# Calculated formation energy, lattice parameter a and band gap of crystals of space group R32 that contain nitrogen

The table lists the formation energy, lattice parameter a and band gap of 8 crystals of space group R32 that contain nitrogen, calculated with PBE in VASP.

```
crystal  formation energy (eV/atom)  a (Å)  band gap (eV)
VMo2N3                       -0.645  4.913           0.00
Al5GaN6                      -1.102  5.743           2.76
VW2N3                        -0.535  4.921           0.00
YAl5N6                       -1.238  5.927           2.15
TaNb2N3                      -1.170  5.122           0.00
Al5InN6                      -0.962  5.851           2.14
VCr2N3                       -0.751  4.680           0.00
Al5BN6                       -1.142  5.404           3.54
```

The lattice parameter a ranges from 4.680 Å for VCr2N3 to 5.927 Å for YAl5N6. A larger lattice parameter a is, for most entries, accompanied by a larger band gap. Compared with Al5BN6, YAl5N6 combines a larger lattice parameter a (5.927 Å versus 5.404 Å) with a smaller band gap (2.15 eV versus 3.54 eV), contrary to the tendency stated above.